This table gives the elastic constant C33, Debye temperature, maximum zone-centre phonon frequency without LO shift and minimum optical phonon frequency for 15 crystals that contain antimony. The values come from calculations with LDA, done in SIESTA.

| crystal | C33 (GPa) | elastic Debye temperature (K) | max. phonon at Γ, no LO shift (cm⁻¹) | min. optical phonon at Γ (cm⁻¹) |
|---|---|---|---|---|
| Al2SbAs (P-4m2) | 95.6 | 331 | 364.15 | 77 |
| AlIn2Sb2P (I-4m2) | 83.2 | 256 | 334.85 | 50 |
| VGe2Sb (R3m) | 134.7 | 258 | 264.39 | 86 |
| Na3Sb (P6_3/mmc) | 54.2 | 245 | 207.40 | 48 |
| InAlSb2 (P3m1) | 98.7 | 240 | 313.50 | 37 |
| Mg3Sb2 (P-3m1) | 84.2 | 253 | 250.53 | 76 |
| BSbO4 (I4_1/amd) | 575.0 | 698 | 979.10 | 71 |
| Ga2InSb3 (P3m1) | 95.3 | 227 | 217.41 | 33 |
| GaAlSb2 (P-4m2) | 85.1 | 275 | 333.96 | 58 |
| GaInSb2 (R3m) | 96.0 | 222 | 216.73 | 36 |
| Ca2MgSbN (P4/mmm) | 148.9 | 472 | 473.40 | 91 |
| Ga2SbAs (P-4m2) | 95.8 | 289 | 244.31 | 62 |
| InSb2BrO4 (P4/mmm) | 98.7 | 351 | 560.61 | 64 |
| GeSb2O6 (P-31m) | 109.3 | 410 | 607.06 | 95 |
| Al2GaSb2As (P3m1) | 121.4 | 302 | 341.15 | 44 |

Most crystals with a higher Debye temperature also have a higher maximum zone-centre phonon frequency without LO shift. The rule is not strict. Ga2SbAs and AlIn2Sb2P go against this tendency. The Debye temperature of Ga2SbAs is higher, 289 K against 256 K. Yet its maximum zone-centre phonon frequency without LO shift is lower, 244.31 cm⁻¹ against 334.85 cm⁻¹. The Debye temperature is highest for BSbO4, with 698 K. It is lowest for GaInSb2, with 222 K. A calculated crystal is not necessarily one that can be made. These calculations do not decide this. Some of the crystals here are known only on paper.